Table: minimum direct gaps of crystals that contain gallium

The table below lists the minimum direct gaps of 7 crystals that contain gallium, calculated with LDA in GPAW. The crystal structures had been relaxed with r2SCAN before these calculations were carried out. Note the mean atomic mass column: it comes straight from the formula rather than from the calculations. Some of the crystals considered here are hypothetical, and calculations of this sort do not reveal which of them could be made.

```
crystal           mean atomic mass (u)  minimum direct gap (eV)
LiGaO2 (Pna2_1)                   27.2                    3.321
Al4Ga2AsP5 (Cm)                   39.8                    1.561
GaIn3O6 (R3)                      51.0                    1.403
Al2GaSbP2 (Imm2)                  51.2                    0.671
AlGaIn4N6 (P3)                    53.3                    0.450
Ga3InP4 (P-43m)                   56.0                    1.096
Ga3AsP2 (Cm)                      57.7                    0.972
```

There is a general tendency for the minimum direct gap to fall as the mean atomic mass rises: a higher mean atomic mass mostly goes with a smaller minimum direct gap. The trend does not hold everywhere. Compare Ga3InP4 and Al2GaSbP2, with a mean atomic mass of 56.0 u and 51.2 u respectively. Although Ga3InP4 has the higher mean atomic mass, its minimum direct gap of 1.096 eV is larger than the 0.671 eV found for Al2GaSbP2. Of the crystals in the table, 3 contain aluminium. Their mean minimum direct gap is 0.894 eV, whereas that of the rest is 1.698 eV.